Collected here are the ionisation energy, electron affinity and band gap of 13 films with (110) faces, as obtained from LDA calculations in SIESTA 5.4.2. All calculations start from structures relaxed earlier with PBE.

```
crystal        crystal structure             film  ionisation energy (eV)  electron affinity (eV)  band gap (eV)
YScN2(110)                P4/mmm            4.7 Å                   2.947                    2.66           0.28
GaSb(110)            zinc blende            8.8 Å                   4.648                    4.13           0.52
SnTe(110)              rock salt            9.0 Å                   4.722                    4.13           0.60
Sc4AlN5(110)              I4/mmm            4.5 Å                   3.614                    2.94           0.68
MgSnAs2(110)               I-42d            8.7 Å                   5.306                    4.48           0.82
AlAs(110)            zinc blende           14.2 Å                   5.417                    4.57           0.85
Sc3InN4(110)              P4/mmm            4.6 Å                   4.036                    3.06           0.97
Sc2InN3(110)              I4/mmm            9.2 Å                   4.279                    3.27           1.01
Si(110)                     Ia-3  7.1 Å, H-capped                   4.831                    3.72           1.11
SiGe2Sn(110)               I-42d  6.3 Å, H-capped                   4.809                    3.62           1.19
CuBS2(110)                 I-42d            5.3 Å                   5.772                    4.56           1.21
In2Ge2O7(110)               C2/m           16.0 Å                   7.486                    6.23           1.26
ZnBeO2(110)                I-42d            9.1 Å                   6.761                    4.03           2.73
```

In most cases, a crystal with a higher ionisation energy also has a larger electron affinity. ZnBeO2(110) and MgSnAs2(110) run against this tendency: the ionisation energy of ZnBeO2(110) is higher (6.761 eV against 5.306 eV), yet its electron affinity is smaller (4.03 eV against 4.48 eV). Taken on their own, the 4 crystals that contain nitrogen give a mean ionisation energy of 3.719 eV, against 5.528 eV for the rest. Of all the entries, In2Ge2O7(110) reaches the highest ionisation energy and YScN2(110) the lowest ionisation energy, at 7.486 eV and 2.947 eV respectively.